### Distance to the site's neighbours and substitution energy across selenium-doped crystals

For 17 selenium-doped crystals, the distance to the site's neighbours and substitution energy were computed at the PBEsol level with Quantum ESPRESSO. The table gives the results.

| crystal | crystal structure | defect | mean distance to neighbours (Å) | substitution energy (eV) |
|---|---|---|---|---|
| ZrSi2Ge3N8 | R-3m | Se-doped, cell of 28 atoms | 2.209 | 3.65 |
| Sr3Sc2Cu2S2O5 | I4/mmm | Se-doped, cell of 28 atoms | 2.533 | 0.21 |
| InAs | rock salt | Se-doped, cell of 32 atoms | 2.862 | -1.08 |
| B5As2P3 | Imm2 | Se-doped, cell of 30 atoms | 2.107 | 2.22 |
| CdS | zinc blende | Se-doped, cell of 32 atoms | 2.619 | 0.17 |
| ZrHfN2 | P4/mmm | Se-doped, cell of 32 atoms | 2.505 | 4.80 |
| Zr3HfSi4S4 | I4mm | Se-doped, cell of 24 atoms | 2.720 | 0.62 |
| ZrNCl | – | Se-doped, sheet, cell of 24 atoms | 2.747 | 2.98 |
| GaInN2 | R3m | Se-doped, cell of 28 atoms | 2.470 | 1.88 |
| Si3N4 | P6_3/m | Se-doped, cell of 28 atoms | 2.258 | 6.46 |
| MnS | R-3m | Se-doped, cell of 28 atoms | 2.625 | 0.48 |
| Al2Ga2PN3 | P3m1 | Se-doped, cell of 32 atoms | 2.384 | 0.32 |
| AlIn2Sb2As | P3m1 | Se-doped, cell of 24 atoms | 2.695 | -0.49 |
| Si3Ge3N8 | R3 | Se-doped, cell of 28 atoms | 2.292 | 4.58 |
| NbP | Imm2 | Se-doped, +0.75% biaxial strain in the (100) plane, cell of 36 atoms | 2.575 | 0.44 |
| Sr2AsF | P4/mmm | Se-doped, −3% biaxial strain in the (001) plane, cell of 32 atoms | 3.233 | -0.75 |
| AlAgO2 | P6_3/mmc | Se-doped, cell of 32 atoms | 2.357 | 5.18 |

At the top of the distance to the site's neighbours range stands Se-doped Sr2AsF with 3.233 Å. At the bottom stands Se-doped B5As2P3 with 2.107 Å. As the substitution energy grows, the distance to the site's neighbours tends to fall, though not in every case.

Se-doped ZrNCl and Se-doped Sr3Sc2Cu2S2O5 go against this tendency. Se-doped ZrNCl has the higher substitution energy (2.98 eV against 0.21 eV), yet its distance to the site's neighbours, 2.747 Å, is larger than that of Se-doped Sr3Sc2Cu2S2O5, 2.533 Å. Crystals that contain arsenic (4 in the table) reach a mean distance to the site's neighbours of 2.724 Å, compared with 2.484 Å for the rest.

Energies below refer to neutral defects, with atoms added or removed by exchange with the pure elements.